Listed here are the formation energy, density and mean nearest-neighbour distance of 11 crystals of space group P4/mmm. Each value was computed with PET-MAD-S 1.6 in UPET.

| crystal | formation energy (eV/atom) | density (g/cm³) | mean nearest-neighbour distance (Å) |
|---|---|---|---|
| Rb2AgSbI6 | -1.0229 | 4.434 | 3.156 |
| SnPbTeSe | -0.4295 | 7.034 | 3.140 |
| NbWC2 | -0.2146 | 11.539 | 2.208 |
| CsPbBrCl2 | -1.7226 | 4.254 | 3.099 |
| Cs3Na2Cl5 | -2.0708 | 3.479 | 3.324 |
| CdPbCl4 | -1.2609 | 4.953 | 2.889 |
| Rb5ICl4 | -2.0433 | 3.047 | 3.356 |
| Cs2CuAsBr6 | -1.2053 | 4.743 | 2.852 |
| Sn4Se3S | -0.4139 | 5.770 | 2.961 |
| TiTaNbAl5 | -0.3480 | 5.788 | 2.789 |
| Cd2TeS | -0.4853 | 6.554 | 2.882 |

Most pairs of crystals follow one pattern. The one with the higher formation energy also has the higher density. This does not hold for Rb2AgSbI6 and CdPbCl4. Rb2AgSbI6 has the higher formation energy of the two, -1.0229 eV/atom against -1.2609 eV/atom. Its density of 4.434 g/cm³ is lower than the 4.953 g/cm³ of CdPbCl4.

Sn4Se3S against Cd2TeS is a further exception. For Sn4Se3S the formation energy is -0.4139 eV/atom, for Cd2TeS it is -0.4853 eV/atom, so Sn4Se3S has the higher formation energy. The density of Sn4Se3S is 5.770 g/cm³, which is lower than 6.554 g/cm³. Crystals that contain chlorine, 4 of them, have a mean density of 3.933 g/cm³. The remaining ones have a mean of 6.552 g/cm³.